Band gap and electron affinity of films with (001) faces

The values in the table are computed ones: the band gap and electron affinity of 6 films with (001) faces, from PBE runs in SIESTA. We did not relax the structures with the same method. They had been relaxed with LDA before these calculations.

| crystal | crystal structure | film | band gap (eV) | electron affinity (eV) |
|---|---|---|---|---|
| Ti3S2O4(001) | – | 9 Å, S at the surface | 0.52 | 5.44 |
| HfWO4(001) | P2_1/c | 5.1 Å | 1.02 | 3.31 |
| SiO2(001) | P4_12_12 | 10.3 Å | 3.99 | 3.95 |
| TiO2(001) | – | 9 Å, O at the surface | 2.49 | 3.62 |
| CaMoO4(001) | I4_1/a | 8.3 Å | 3.31 | 3.82 |
| Ti3O5(001) | Cmcm | 4.9 Å | 0.82 | 3.69 |

Taken side by side, the electron affinity and the band gap of these crystals scatter without a clear pattern.